### Calculated mean nearest-neighbour distance and surface energy: films that contain tin

Here 16 films that contain tin are listed with mean nearest-neighbour distance and surface energy. These values were calculated in MACE with MACE-MPA-0.

| crystal | crystal structure | film | mean nearest-neighbour distance (Å) | surface energy (J/m²) |
|---|---|---|---|---|
| InSn(10-10) | NiAs type | 15.9 Å | 3.055 | 0.343 |
| SnTe(110) | rock salt | 4.5 Å | 2.980 | 0.133 |
| SnPb4Te2Se3(11-20) | R3m | 8.9 Å | 2.920 | 0.184 |
| GeSn3(001) | C2/c | 6.0 Å | 2.882 | 0.376 |
| SnPb2Se3(11-20) | P-3m1 | 8.6 Å | 2.841 | 0.194 |
| CuAu5Sn6(10-10) | P-3m1 | 7.6 Å | 2.762 | 0.494 |
| PdSn(100) | Pnma | 9.3 Å | 2.711 | 1.072 |
| CuPtSn2(11-20) | P-3m1 | 6.2 Å | 2.672 | 0.792 |
| Ge2SnTeSe2(11-20) | P3m1 | 4.2 Å | 2.671 | 0.151 |
| Cu3Sn(100) | Pmmn | 6.5 Å | 2.640 | 0.786 |
| Cu3AuSn4(10-10) | P-3m1 | 11.0 Å | 2.634 | 0.582 |
| CoSn2(101) | I4/mcm | 6.1 Å | 2.623 | 0.801 |
| Sr2HfSnO6(100) | I4/m | 11.5 Å | 2.138 | 1.166 |
| SnPb3O6(11-20) | R-3 | 5.9 Å | 2.118 | 0.422 |
| IrSnO4(110) | I4_1md | 4.6 Å | 1.974 | 1.195 |
| Mg2SiSnN4(100) | I-4 | 4.7 Å | 1.911 | 1.604 |

The surface energy and the mean nearest-neighbour distance tend to move in opposite directions in this table. The tendency fails for PdSn(100) and SnPb3O6(11-20). The surface energy is 1.072 J/m² for PdSn(100) and 0.422 J/m² for SnPb3O6(11-20). The mean nearest-neighbour distance is 2.711 Å for PdSn(100) and 2.118 Å for SnPb3O6(11-20), so that of PdSn(100) is larger. The mean nearest-neighbour distance is largest for InSn(10-10) (3.055 Å). It is smallest for Mg2SiSnN4(100) (1.911 Å).